We used GPAW 26.7.0 with PBE to calculate the effective electron mass, volume per atom and minimum direct gap of 6 crystals of three elements. The table shows what came out.

\begin{tabular}{lrrr}
\hline
crystal & electron mass (mₑ) & volume per atom (Å³) & minimum direct gap (eV) \\
\hline
NaBS2 (R3m) & 0.20 & 18.042 & 0.574 \\
Al2GaSb3 (I-4m2) & 0.05 & 30.063 & 0.623 \\
Cs2PtI6 (Fm-3m) & 0.45 & 45.378 & 0.643 \\
Al2InN3 (P3m1) & 0.19 & 12.369 & 1.098 \\
HfSiO4 (P-3m1) & 0.79 & 23.056 & 3.861 \\
Na3BrCl2 (P-6m2) & 0.39 & 24.695 & 3.897 \\
\hline
\end{tabular}

The effective electron mass and the volume per atom do not seem to be connected in any clear way here.

We should keep in mind that PBE usually overestimates volumes slightly, and so underestimates densities slightly.